The change in volume per atom and distance to the site's neighbours shown below were computed for 13 point defects in crystals that contain platinum using r2SCAN+rVV10 in VASP.

```
crystal,crystal structure,defect,change in volume (%),mean distance to neighbours (Å)
PdPt3,Cu3Au type,25% Cd,1.47,2.8044
AgPt3,Cu3Au type,16.7% Ga,-0.74,2.7947
PtSeS,P3m1,25% N,-7.56,2.2339
Ni3PtSi4,Pmc2_1,12.5% Sn,4.47,2.6401
CoNi2PtSi4,Pm,25% Ga,2.58,2.4961
Pt3TeSe5,P3m1,20% P,-2.98,2.4170
PtS2,CdI2 type,"Fe-doped, cell of 27 atoms",-3.72,2.3078
FeCoNiPt,P2/m,25% Zn,0.40,2.6173
NiPtSi2,Pmn2_1,25% In,10.48,2.8081
HfPtTe2S2,Pm,"Se-doped, cell of 24 atoms",0.74,2.5999
VPtS4,P-3m1,"Fe-doped, cell of 24 atoms",-1.88,2.2814
ZrPtTeS3,P3m1,16.7% As,0.45,2.4735
HfPtSe4,P-3m1,25% Sb,3.29,2.6320
```

Among these crystals, NiPtSi2 with 25% In has the largest change in volume per atom, at 10.48 %, while PtSeS with 25% N has the smallest, at -7.56 %. A larger distance to the site's neighbours generally goes along with a larger change in volume per atom in this set. Not every pair follows this pattern. Although AgPt3 with 16.7% Ga has a larger distance to the site's neighbours than CoNi2PtSi4 with 25% Ga, 2.7947 Å versus 2.4961 Å, its change in volume per atom of -0.74 % is smaller than that of CoNi2PtSi4 with 25% Ga, which is 2.58 %.